The table lists the longitudinal speed of sound, refractive index, Debye temperature and elastic constant C11 of 12 crystals of space group I-4m2, calculated with PBEsol in VASP.

| crystal | longitudinal speed of sound (km/s) | long-wavelength refractive index | elastic Debye temperature (K) | C11 (GPa) |
|---|---|---|---|---|
| TiSi2SnO8 | 8.583 | 2.19 | 692.9 | 391 |
| ScAl2N3 | 9.015 | 2.36 | 669.2 | 330 |
| ZrSi2SnO8 | 8.169 | 2.02 | 653.0 | 379 |
| HfSi2SnO8 | 7.507 | 1.99 | 604.6 | 399 |
| ZrSiGeSnO8 | 7.613 | 2.07 | 595.2 | 343 |
| YTaSiGeO8 | 7.290 | 2.08 | 562.2 | 371 |
| Li2ScInO4 | 6.397 | 2.08 | 552.1 | 250 |
| AlGa4P5 | 6.371 | 3.18 | 447.2 | 163 |
| Al2GaAsP2 | 6.439 | 3.09 | 436.8 | 151 |
| Al5As3P2 | 6.467 | 3.01 | 428.4 | 142 |
| Al2InP3 | 6.374 | 3.01 | 415.0 | 143 |
| ZrHfO4 | 6.136 | 2.08 | 359.4 | 356 |

There is an inverse tendency: where the elastic constant C11 is higher, the refractive index is usually lower. Compare TiSi2SnO8 and ZrSiGeSnO8: the elastic constant C11 is 391 GPa for TiSi2SnO8 and 343 GPa for ZrSiGeSnO8, so TiSi2SnO8 has the higher elastic constant C11. Its refractive index is nevertheless higher, at 2.19 against 2.07.